For 6 crystals of space group Pmm2 we calculated the maximum zone-centre phonon frequency without LO shift and density of states near the Fermi level with GFN1-xTB, running tblite 0.8.0, and the results are summarised below. Note on the columns: the mean atomic mass is taken from the formula, not calculated.

| crystal | max. phonon at Γ, no LO shift (cm⁻¹) | DOS within 0.2 eV of the Fermi level (states/eV per atom) | mean atomic mass (u) |
|---|---|---|---|
| Ge7Sn | 237.84 | 0.03 | 78.39 |
| Ge7Pb | 223.82 | 0.05 | 89.45 |
| Si3GeSnC3 | 767.47 | 0.18 | 38.95 |
| Si3Ge2PbC2 | 831.89 | 0.25 | 57.59 |
| B3SbN4 | 1606.23 | 0.32 | 26.28 |
| TiSi3C4 | 1090.00 | 0.47 | 22.52 |

Crystals with a higher mean atomic mass tend to have a lower density of states near the Fermi level. One exception is Ge7Pb, whose mean atomic mass of 89.45 u is higher than the 78.39 u of Ge7Sn, whilst its density of states near the Fermi level, 0.05 states/eV per atom, is higher than 0.03 states/eV per atom. The mean density of states near the Fermi level is 0.30 states/eV per atom for the 3 crystals that contain carbon and 0.13 states/eV per atom for the others. The density of states near the Fermi level ranges from 0.03 states/eV per atom for Ge7Sn to 0.47 states/eV per atom for TiSi3C4.